For 11 crystals of three elements I calculated the volumes per atom with PET-OMat-S, running the calculations in UPET. The table lists the results. The column with the mean atomic mass comes from the formulas, not from the calculations.

| crystal | structure | mean atomic mass (u) | volume per atom (Å³) |
|---|---|---|---|
| GdTiGe | I4/mmm | 93 | 21.6 |
| Be2CdTe3 | C222 | 86 | 24.3 |
| Ge4SnTe5 | I4/mmm | 105 | 28.4 |
| B3AsN2 | P3m1 | 23 | 8.3 |
| Zr2NbO6 | I4/mmm | 41 | 11.0 |
| ZrSi3O8 | C2 | 25 | 18.4 |
| InAlN2 | P-4m2 | 42 | 13.1 |
| GaInN2 | P-3m1 | 53 | 13.5 |
| TiTaCu2 | P4/mmm | 89 | 14.7 |
| Sr4BiSb | I4mm | 114 | 39.2 |
| MnNi6O8 | R-3m | 36 | 10.0 |

The volume per atom ranges from 8.3 Å³ for B3AsN2 up to 39.2 Å³ for Sr4BiSb. Crystals with a larger volume per atom mostly have a higher mean atomic mass as well. ZrSi3O8 has a larger volume per atom than InAlN2 (18.4 Å³ against 13.1 Å³), yet its mean atomic mass is lower (25 u against 42 u). The 3 crystals that contain nitrogen have a mean volume per atom of 11.6 Å³, the others one of 20.9 Å³.